We start with a table of 17 films that contain arsenic. Its columns show the surface energy, electron affinity and band gap, each calculated with VASP at the PBE level.

| crystal | crystal structure | film | surface energy (J/m²) | electron affinity (eV) | band gap (eV) |
|---|---|---|---|---|---|
| Al2SbAs(100) | P-4m2 | 14.8 Å | 0.59 | 4.339 | 0.526 |
| GaIn4As5(100) | Imm2 | 6.5 Å | 0.49 | 4.396 | 0.533 |
| In2AsP(100) | Pmn2_1 | 6.4 Å | 0.54 | 4.426 | 0.636 |
| In5As2P3(100) | Imm2 | 6.4 Å | 0.56 | 4.436 | 0.647 |
| GaIn2SbAs2(100) | Imm2 | 8.8 Å | 0.43 | 3.982 | 0.852 |
| Ga2InAs3(100) | I-4m2 | 8.3 Å | 0.50 | 3.999 | 0.871 |
| In3SbAsP(010) | Imm2 | 4.4 Å | 0.34 | 3.821 | 0.961 |
| AlGa3AsP3(010) | Cm | 9.8 Å | 0.72 | 4.324 | 0.995 |
| Ga3As2P(010) | Imm2 | 12.0 Å | 0.57 | 3.937 | 1.048 |
| CdAs(001) | Pbca | 4.1 Å | 0.34 | 3.496 | 1.058 |
| Al4As3P(010) | Cm | 8.0 Å | 0.73 | 4.239 | 1.214 |
| Al3Ga2As2P3(100) | Imm2 | 7.9 Å | 0.74 | 4.123 | 1.320 |
| Al4GaAsP4(010) | Cm | 7.9 Å | 0.81 | 4.261 | 1.330 |
| Al3Ga2Sb3As2(010) | Cm | 4.3 Å | 0.43 | 3.710 | 1.481 |
| GaAs(110) | zinc blende | 4.1 Å | 0.44 | 3.723 | 1.494 |
| Al2In3As4P(11-20) | R3m | 4.2 Å | 0.40 | 3.592 | 1.781 |
| Ga5AsP4(010) | Cm | 3.9 Å | 0.53 | 3.675 | 1.837 |

Broadly speaking, where the electron affinity is larger, the band gap is smaller. Compared with In3SbAsP(010), Al4GaAsP4(010) has the larger electron affinity (4.261 eV against 3.821 eV), yet its band gap of 1.330 eV is larger than the 0.961 eV of In3SbAsP(010).